Let's start with the table. It holds the distance to the site's neighbours and change in volume per atom of 12 antimony-doped crystals that contain germanium, all computed with PBE in GPAW.

```
crystal   crystal structure                                                                defect  mean distance to neighbours (Å)  change in volume (%)
SiGe2C                 P3m1                                            Sb-doped, cell of 36 atoms                            2.194                   1.9
Si4GeC3                Cmm2     Sb-doped, −3% biaxial strain in the (110) plane, cell of 32 atoms                            2.345                   0.8
Si3Ge                   R3m  Sb-doped, +4.5% biaxial strain in the (0001) plane, cell of 28 atoms                            2.672                   0.3
GeTe                    R3m                                            Sb-doped, cell of 32 atoms                            2.807                  -1.2
Si7Ge3                 Imm2                                            Sb-doped, cell of 30 atoms                            2.603                   1.2
SiGeO4                 Cmmm                                            Sb-doped, cell of 24 atoms                            2.042                   8.4
SiGe11                 P3m1                                            Sb-doped, cell of 48 atoms                            2.686                   1.7
Ge                 P4_32_12                                            Sb-doped, cell of 24 atoms                            2.725                   2.1
SiGe2Sn3               P3m1                                            Sb-doped, cell of 24 atoms                            2.837                   3.3
SiGe                     Cm                                            Sb-doped, cell of 36 atoms                            2.641                   1.1
Si6GeC                   R3                                            Sb-doped, cell of 32 atoms                            2.468                   1.0
Ge7Sn                  Pmm2                                            Sb-doped, cell of 32 atoms                            2.695                   1.0
```

If you look for a relation between the distance to the site's neighbours and the change in volume per atom here, you won't find a clear one. For the 3 crystals that contain carbon, the distance to the site's neighbours averages 2.336 Å, compared with 2.634 Å for the remaining ones.